**The change in volume per atom and distance to the site's neighbours of phosphorus-doped crystals that contain nitrogen**

The values in the table were not taken from experiment but calculated with MACE-MPA-0 in MACE: they gave the change in volume per atom and distance to the site's neighbours of 13 phosphorus-doped crystals that contain nitrogen.

| crystal | crystal structure | defect | change in volume (%) | mean distance to neighbours (Å) |
|---|---|---|---|---|
| Mg3N2 | P6_3/mmc | P-doped, cell of 70 atoms | 1.780 | 2.4777 |
| Zr5HfN6 | Pmmm | P-doped, cell of 24 atoms | 3.138 | 2.4654 |
| Hf3InN4 | Pm-3m | P-doped, cell of 32 atoms | 2.361 | 2.4386 |
| Mg3BN3 | P4/mmm | P-doped, cell of 56 atoms | 3.040 | 2.3732 |
| TaN | WC type | P-doped, cell of 36 atoms | 2.207 | 2.3585 |
| ScAlN2 | P3m1 | P-doped, cell of 36 atoms | 3.406 | 2.3535 |
| NbN | WC type | P-doped, −0.5% biaxial strain in the (0001) plane, cell of 54 atoms | 0.955 | 2.3525 |
| TaNbN2 | P-6m2 | P-doped, cell of 36 atoms | 2.195 | 2.3497 |
| Ga2InN3 | P3m1 | P-doped, cell of 36 atoms | 3.903 | 2.2734 |
| AlGa3In2N6 | P3m1 | P-doped, cell of 48 atoms | 2.983 | 2.2363 |
| AlGa4InN6 | P3m1 | P-doped, cell of 48 atoms | 2.712 | 2.2163 |
| Si2N2O | Cmc2_1 | P-doped, cell of 30 atoms | 1.375 | 2.1504 |
| FeAg3C6N6 | P-31m | P-doped, cell of 32 atoms | 2.717 | 1.4979 |

In this set, the change in volume per atom ranged from 0.955 % for P-doped NbN to 3.903 % for P-doped Ga2InN3. The change in volume per atom did not follow the distance to the site's neighbours in any clear way here. The crystals P-doped Mg3BN3 and P-doped NbN had nearly the same distance to the site's neighbours, 2.3732 Å and 2.3525 Å, but clearly different changes in volume per atom, 3.040 % and 0.955 %. For the 3 entries that contain gallium, the mean change in volume per atom came to 3.199 %, whereas the other entries gave 2.317 %.